# Calculated degree of spin polarisation near the Fermi level and net spin moment per atom for crystals that contain iron

The table lists degree of spin polarisation near the Fermi level and net spin moment per atom for 17 crystals that contain iron, calculated with LDA in FLEUR. The structures used here were relaxed with PBE in advance.

| crystal | degree of spin polarisation (%) | net moment per atom (μB) |
|---|---|---|
| Ba2FeMoO6 (Fm-3m) | 99.99 | 0.4 |
| VFeIrGe (F-43m) | 71.47 | 0.5 |
| FeRh (CsCl type) | 70.64 | 2.1 |
| FeNi4Pt2 (R-3m) | 69.74 | 0.8 |
| FeNiP (P-62m) | 66.29 | 0.4 |
| Fe2CoPd (R3m) | 61.94 | 1.8 |
| Fe2Ni3Pt3 (P-4m2) | 55.98 | 1.1 |
| Fe2Co3Ni3 (Pmmm) | 53.85 | 1.5 |
| FeCo2Ni (P3m1) | 44.42 | 1.5 |
| Fe2NiPt (P2/m) | 44.25 | 1.6 |
| FeCo2 (CdI2 type) | 44.06 | 1.8 |
| Fe2PdPt (P4mm) | 42.18 | 1.5 |
| SrCaFe2O6 (P4/mmm) | 32.23 | 0.7 |
| MnFeNi6 (P4/mmm) | 26.87 | 1.2 |
| YFe2ReSi2 (Cmmm) | 19.53 | 0.4 |
| SrFeCO2 (P4/mmm) | 8.82 | 0.3 |
| Fe3Si (Pm-3n) | 4.42 | 1.5 |

The net spin moment per atom is largest for FeRh (2.1 μB) and smallest for SrFeCO2 (0.3 μB). Degree of spin polarisation near the Fermi level and net spin moment per atom show no clear relation in this table. For FeRh the degree of spin polarisation near the Fermi level is 70.64 % and the net spin moment per atom 2.1 μB, for FeNi4Pt2 they are 69.74 % and 0.8 μB. Similar degree of spin polarisation near the Fermi level, clearly different net spin moment per atom.